The table below lists the work function and density of states near the Fermi level of 8 films with (001) faces, all calculated with optB86b-vdW in VASP. Before these calculations, the structures were relaxed using PBE, which is not the method used for the values here.

```
crystal	crystal structure	film	work function (eV)	DOS within 0.2 eV of the Fermi level (states/eV per atom)
TaW2(001)	Fmmm	6.8 Å	5.064	0.9
FeWMo(001)	–	13 Å, W at the surface	5.400	0.9
IrW(001)	Pmma	9.7 Å	5.329	0.9
Cu2Pd(001)	–	11 Å, Pd at the surface	5.373	0.5
PdSe2(001)	Pa-3	12.5 Å	5.108	0.5
Ta4C5(001)	I4/m	8.8 Å	4.749	0.4
TaW2Si6(001)	Fmmm	20.7 Å	4.594	0.4
Cu(001)	–	11 Å, Cu at the surface	4.661	0.3
```

The largest work function in the table belongs to FeWMo(001), at 5.400 eV, and the smallest to TaW2Si6(001), at 4.594 eV. The density of states near the Fermi level and the work function tend to rise together: a higher density of states near the Fermi level mostly goes with a larger work function. Compare TaW2(001) with Cu2Pd(001). The density of states near the Fermi level is 0.9 states/eV per atom for TaW2(001) and 0.5 states/eV per atom for Cu2Pd(001), so TaW2(001) has the higher density of states near the Fermi level, but its work function is smaller: 5.064 eV against 5.373 eV. Of the crystals in the table, 3 contain tantalum. Their work function averages 4.802 eV, against 5.174 eV for the others.